# Results for point defects in crystals that contain titanium: density of states near the Fermi level and distance to the site's neighbours

I have now computed density of states near the Fermi level and distance to the site's neighbours for 8 point defects in crystals that contain titanium with LDA, running Quantum ESPRESSO, and the results are collected in the following table.

```
crystal      crystal structure                                                               defect  DOS within 0.4 eV of the Fermi level (states/eV per atom)  mean distance to neighbours (Å)
ZrHfTiN3                  P3m1                                                              16.7% F                                                       0.44                             2.50
TiRu                 CsCl type                                                               25% Zn                                                       0.60                             2.60
LiTiS2                   P-3m1                                                               25% As                                                       0.45                             2.58
Ti4CN3                    Pmmm                                                             16.7% Cl                                                       0.42                             2.36
Ti3CN2                  P2_1/m                                                                25% B                                                       0.29                             2.15
Ti3Co3Si2Ge              P-62m                                                               25% As                                                       0.75                             2.49
ZrHf2Ti2N5              I4/mmm                                                                20% O                                                       0.34                             2.22
Ti2SeS                    Pmm2  Br-doped, +1.2% biaxial strain in the (010) plane, cell of 32 atoms                                                       0.37                             2.55
```

Of the crystals in the table, TiRu with 25% Zn has the largest distance to the site's neighbours (2.60 Å) and Ti3CN2 with 25% B the smallest distance to the site's neighbours (2.15 Å). As far as I can see, the distance to the site's neighbours tends to follow the density of states near the Fermi level: where the density of states near the Fermi level is higher, the distance to the site's neighbours is usually larger too. The trend does not hold for Ti3Co3Si2Ge with 25% As and LiTiS2 with 25% As. Although the density of states near the Fermi level of Ti3Co3Si2Ge with 25% As is higher (0.75 states/eV per atom compared with 0.45 states/eV per atom), its distance to the site's neighbours of 2.49 Å is smaller than the 2.58 Å of LiTiS2 with 25% As.